Volume per atom, net spin moment per atom, density of states near the Fermi level and degree of spin polarisation near the Fermi level across crystals of three elements

Calculated volume per atom, net spin moment per atom, density of states near the Fermi level and degree of spin polarisation near the Fermi level for 17 crystals of three elements follow. Method: PBEsol, program: VASP.

```
crystal	volume per atom (Å³)	net moment per atom (μB)	DOS within 0.2 eV of the Fermi level (states/eV per atom)	degree of spin polarisation (%)
MgFeO3 (R-3)	9.4	0.40	0.560	100.00
VAlN2 (P-4m2)	10.8	0.41	0.659	46.39
Co3Ni3Pd (R3)	11.0	1.04	1.045	70.93
NbCo6W (P-6m2)	11.3	0.00	0.969	6.33
LaMnO3 (cubic perovskite)	11.3	0.68	0.239	27.92
TaAlCo6 (P-6m2)	11.3	0.66	1.312	54.73
FeNi6Sb (P4/mmm)	11.6	0.65	0.738	48.96
AlFe6Ge2 (P-62m)	11.8	1.32	0.850	42.06
Mn4AlGa3 (Pmmm)	12.8	1.18	0.480	28.02
NiHgF3 (cubic perovskite)	12.8	0.41	0.507	11.71
MnCoGe2 (C2/m)	13.0	0.18	0.661	35.69
Co2AgIr (P4/mmm)	13.0	1.13	1.217	54.50
Ga2Fe3Mo3 (R-3m)	13.0	0.33	0.730	19.72
MnGaPt2 (Heusler)	14.4	1.02	0.515	18.38
TiPbN2 (P-6m2)	15.1	0.25	0.718	41.05
MnGa2Si (Heusler)	15.2	0.83	0.830	63.99
NaVSe2 (R-3m)	20.3	0.50	1.098	100.00
```

The largest net spin moment per atom in the table belongs to AlFe6Ge2 (1.32 μB), the smallest to NbCo6W (0.00 μB). In this set, degree of spin polarisation near the Fermi level does not follow net spin moment per atom in any clear way.